Bulk modulus and density of crystals of space group P-6m2 that contain nitrogen

The table below lists bulk modulus and density for 15 crystals of space group P-6m2 that contain nitrogen, calculated with PBEsol in the unnamed code.

```
crystal	bulk modulus (GPa)	density (g/cm³)
CdAgN	93	7.3
ScCu2N2Cl	136	5.2
Ti2BrN	147	6.0
Zr4AlSiN2	162	6.0
Ti5C2N3	255	5.1
Zr2Mo3N5	313	8.4
TaVN2	351	11.3
Ta3VN4	354	13.3
Ta2WCN2	355	15.3
Nb2Mo3N5	361	8.9
Ta2WN3	376	15.6
V2W3N5	381	12.7
WMo3N4	384	11.1
W2Mo3N5	385	12.1
W3Mo2N5	386	13.5
```

In general, the bulk modulus is higher where the density is higher. Compared with Ti5C2N3, CdAgN has a higher density, 7.3 g/cm³ against 5.1 g/cm³. Its bulk modulus, however, is lower: 93 GPa against 255 GPa. ScCu2N2Cl and Ti5C2N3 have nearly the same density (5.2 g/cm³ and 5.1 g/cm³) but clearly different values of bulk modulus (136 GPa and 255 GPa). The bulk modulus ranges from 93 GPa for CdAgN to 386 GPa for W3Mo2N5. A mean bulk modulus of 378 GPa is found for the 6 crystals that contain tungsten, and one of 241 GPa for the others.

It should be recorded that calculations of this type do not settle whether the crystals can be made, and some have not been made.